# Films with (010) faces that contain oxygen compared by minimum direct gap, ionisation energy and electron affinity

We use VASP to calculate, with PBEsol, the minimum direct gap, ionisation energy and electron affinity of 10 films with (010) faces that contain oxygen. The table collects the results. The structures come from an earlier relaxation with PBE.

```
crystal           crystal structure                     film  minimum direct gap (eV)  ionisation energy (eV)  electron affinity (eV)
HfSiO4(010)                    Cmmm                    9.8 Å                    1.044                    6.83                    5.83
MgV2O6(010)                    C2/m                    5.2 Å                    2.467                    7.64                    5.17
HfSnO4(010)                    Cmmm                    6.9 Å                    2.543                    7.58                    5.06
Ta2O5(010)                     Cmmm                   19.7 Å                    1.897                    5.67                    4.78
SiO2(010)                    Pna2_1                    7.1 Å                    3.492                    8.09                    4.62
Mg3Zn4Cd2O9(010)                  –  15 Å, Cd at the surface                    0.869                    5.39                    4.55
TiO2(010)                      Pnma                    3.8 Å                    3.536                    7.84                    4.33
YTaO4(010)                     P2/c                   11.1 Å                    4.139                    7.58                    3.53
Li2PdO2(010)                   Immm                    7.6 Å                    1.184                    4.16                    3.33
LiPbIO(010)                    C2/m                   10.1 Å                    2.573                    5.74                    3.17
```

Of all entries, SiO2(010) shows the highest ionisation energy (8.09 eV), while Li2PdO2(010) shows the lowest ionisation energy (4.16 eV). The ionisation energy and the minimum direct gap mostly go up together in this table. Compare HfSiO4(010) and Ta2O5(010). The ionisation energy of HfSiO4(010) is higher, 6.83 eV against 5.67 eV, but its minimum direct gap is smaller: 1.044 eV against 1.897 eV. For MgV2O6(010) and YTaO4(010), the ionisation energy is almost equal at 7.64 eV and 7.58 eV, whereas the minimum direct gap comes to 2.467 eV and 4.139 eV.